### Point defects in crystals that contain nitrogen: distance to the site's neighbours and change in volume per atom

The following values of distance to the site's neighbours and change in volume per atom were obtained by calculation for 14 point defects in crystals that contain nitrogen. All calculations used PET-OMAD-S as implemented in UPET.

| crystal | crystal structure | defect | mean distance to neighbours (Å) | change in volume (%) |
|---|---|---|---|---|
| Zr3NbC2N2 | R-3m | W-doped, cell of 32 atoms | 2.226 | -0.58 |
| Ga2AsN | P3m1 | 8.33% Ge | 2.359 | -0.42 |
| TiMo3C2N2 | P-3m1 | 25% O | 2.216 | -0.38 |
| Ga6P5N | Cm | Zn-doped, cell of 36 atoms | 2.103 | -0.23 |
| Sc3InN | P4/mmm | 25% O, −0.5% biaxial strain in the (001) plane | 2.233 | -0.23 |
| HfNb3Mo2N6 | P3m1 | 4.17% O | 2.239 | 0.30 |
| TiVMo2N4 | P-3m1 | 6.25% O | 2.188 | 0.34 |
| Ti4Nb2C3N3 | Pm | 12.5% W | 2.156 | 0.43 |
| TaNbN | Cm | 11.1% C | 2.150 | 0.50 |
| Al2Ga3N5 | Cm | 10% O | 1.999 | 0.61 |
| Ti2NbCN2 | P3m1 | B-doped, cell of 24 atoms | 2.170 | 0.83 |
| WN | WC type | 5.56% O, +0.8% biaxial strain in the (0001) plane | 2.307 | 0.99 |
| Al2GaN3 | Cm | Sc-doped, cell of 36 atoms | 2.049 | 1.74 |
| TaNb3N4 | Imm2 | 16.7% Bi | 2.431 | 5.60 |

The distance to the site's neighbours ranges from 1.999 Å for Al2Ga3N5 with 10% O to 2.431 Å for TaNb3N4 with 16.7% Bi. Within this set, the distance to the site's neighbours gives no clear indication of the change in volume per atom. Averaged over the 4 crystals that contain gallium, the distance to the site's neighbours is 2.127 Å, against 2.232 Å for the remaining crystals.